## The substitution energy, distance to the site's neighbours and gap between filled and empty levels of zinc-doped crystals that contain sulfur

The 7 zinc-doped crystals that contain sulfur in the table below were calculated with r2SCAN in VASP, and for each we give the substitution energy, distance to the site's neighbours and gap between filled and empty levels.

```
crystal  crystal structure                      defect  substitution energy (eV)  mean distance to neighbours (Å)  gap between filled and empty levels (eV)
CuCSN               P6_3mc  Zn-doped, cell of 32 atoms                       1.5                           1.9890                                      0.00
GaCuS2               I-42d  Zn-doped, cell of 32 atoms                       0.3                           2.3180                                      0.00
Al2CdS4                I-4  Zn-doped, cell of 35 atoms                       2.9                           2.3239                                      0.00
CdHgS2                 R3m  Zn-doped, cell of 28 atoms                      -1.5                           2.3538                                      0.67
TlS                 I4/mcm  Zn-doped, cell of 32 atoms                      -0.5                           2.3955                                      0.00
Cd6SeS5                 Cm  Zn-doped, cell of 36 atoms                      -0.3                           2.4082                                      1.52
CdS              rock salt  Zn-doped, cell of 32 atoms                       0.3                           2.6672                                      0.72
```

Looking at the distance to the site's neighbours, the largest value belongs to Zn-doped CdS (2.6672 Å) and the smallest to Zn-doped CuCSN (1.9890 Å). On the whole, the distance to the site's neighbours rises with the gap between filled and empty levels.

One exception is given by Zn-doped CdHgS2 and Zn-doped TlS: the gap between filled and empty levels is larger for Zn-doped CdHgS2 (0.67 eV) than for Zn-doped TlS (0.00 eV), while the distance to the site's neighbours is smaller for Zn-doped CdHgS2 (2.3538 Å) than for Zn-doped TlS (2.3955 Å). Splitting the table, we find a mean distance to the site's neighbours of 2.4383 Å for the 4 crystals that contain cadmium and of 2.2342 Å for all others.

Defect energies are for neutral defects, with atoms exchanged with the pure elements.